I ran optB88-vdW calculations in VASP for 10 crystals of two elements. The table gives their maximum zone-centre phonon frequency without LO shift and mean nearest-neighbour distance. The mean atomic mass is not a result of the calculations. It follows from the formula.

| crystal | structure | mean atomic mass (u) | max. phonon at Γ, no LO shift (cm⁻¹) | mean nearest-neighbour distance (Å) |
|---|---|---|---|---|
| Ag2O | antifluorite | 77.25 | 107 | 2.487 |
| Sb2Se3 | R-3m | 96.09 | 199 | 2.872 |
| GaAs | zinc blende | 72.32 | 252 | 2.486 |
| Cu2S | Pn-3m | 53.05 | 422 | 2.146 |
| FeRh | CsCl type | 79.38 | 176 | 2.598 |
| MoS2 | P6_3/mmc | 53.36 | 454 | 2.419 |
| YRh | CsCl type | 95.91 | 141 | 2.962 |
| RuSi | CsCl type | 64.58 | 205 | 2.553 |
| PbO | P4/nmm | 111.60 | 393 | 2.349 |
| TiRh | CsCl type | 75.39 | 175 | 2.687 |

Crystals with a larger mean nearest-neighbour distance mostly have a lower maximum zone-centre phonon frequency without LO shift. It is a tendency, not a strict rule. Sb2Se3 and Ag2O go against this. Sb2Se3 has the larger mean nearest-neighbour distance, 2.872 Å against 2.487 Å. Yet its maximum zone-centre phonon frequency without LO shift is higher, 199 cm⁻¹ against 107 cm⁻¹. Ag2O has a mean nearest-neighbour distance of 2.487 Å and GaAs one of 2.486 Å, nearly the same. The maximum zone-centre phonon frequency without LO shift is 107 cm⁻¹ for Ag2O but 252 cm⁻¹ for GaAs. The largest mean nearest-neighbour distance belongs to YRh, with 2.962 Å. The smallest belongs to Cu2S, with 2.146 Å.